**Crystals of the Cu3Au type that contain copper: elastic constant C11, lattice parameter a and density**

This table contains 7 crystals of the Cu3Au type that contain copper. Their elastic constant C11, lattice parameter a and density were not taken from experiment but calculated with r2SCAN in VASP 6.6.1.

```
crystal  C11 (GPa)   a (Å)  density (g/cm³)
Cu3Pt          235  3.6879           12.770
NiCu3          215  3.5474            9.274
Cu3Au          209  3.7387           12.316
Cu3Pd          207  3.6783            9.912
AlCu3          168  3.6454            7.460
MnCu3          157  3.6803            8.181
InCu3          152  3.8133            9.147
```

In general, a higher elastic constant C11 goes with a higher density in this table, although the relation does not hold for every pair. Against this tendency, the density of AlCu3 (7.460 g/cm³) is lower than that of InCu3 (9.147 g/cm³), even though the elastic constant C11 of AlCu3 (168 GPa) is higher than that of InCu3 (152 GPa). Of all entries, Cu3Pt has the highest elastic constant C11, at 235 GPa, and InCu3 the lowest, at 152 GPa.